The surface energy and mean nearest-neighbour distance of 11 films with (11-20) faces in this table come from PET-OMat-S calculations in UPET.

```
crystal	crystal structure	film	surface energy (J/m²)	mean nearest-neighbour distance (Å)
FeCoNi(11-20)	P3m1	6.3 Å	2.4	2.3904
FeNiRh2(11-20)	P-6m2	7.8 Å	2.2	2.4962
GaAlN2(11-20)	R-3m	8.8 Å	2.2	1.9721
AlNiCu(11-20)	P3m1	6.6 Å	1.5	2.4094
MgO(11-20)	wurtzite	13.2 Å	1.4	1.9650
Al3SbAs2(11-20)	P3m1	6.3 Å	0.6	2.5007
SrZrPI(11-20)	R3m	4.0 Å	0.6	2.7238
GaSb(11-20)	wurtzite	8.6 Å	0.4	2.6704
Ga2BiAs(11-20)	R3m	4.2 Å	0.3	2.5250
Pb5TeS4(11-20)	R-3m	4.3 Å	0.2	2.7646
CdHgTeS(11-20)	R3m	4.4 Å	0.1	2.5806
```

Where the mean nearest-neighbour distance is larger, the surface energy is usually lower. FeNiRh2(11-20) does not fit this trend. Its mean nearest-neighbour distance is larger than that of MgO(11-20) (2.4962 Å against 1.9650 Å), yet its surface energy is higher (2.2 J/m² against 1.4 J/m²). The 3 crystals that contain nickel have a mean surface energy of 2.0 J/m², the others one of 0.7 J/m². FeCoNi(11-20) has the highest surface energy in the table, 2.4 J/m², and CdHgTeS(11-20) the lowest, 0.1 J/m². With almost equal mean nearest-neighbour distance (2.4962 Å and 2.5250 Å), FeNiRh2(11-20) and Ga2BiAs(11-20) still differ in surface energy, at 2.2 J/m² and 0.3 J/m².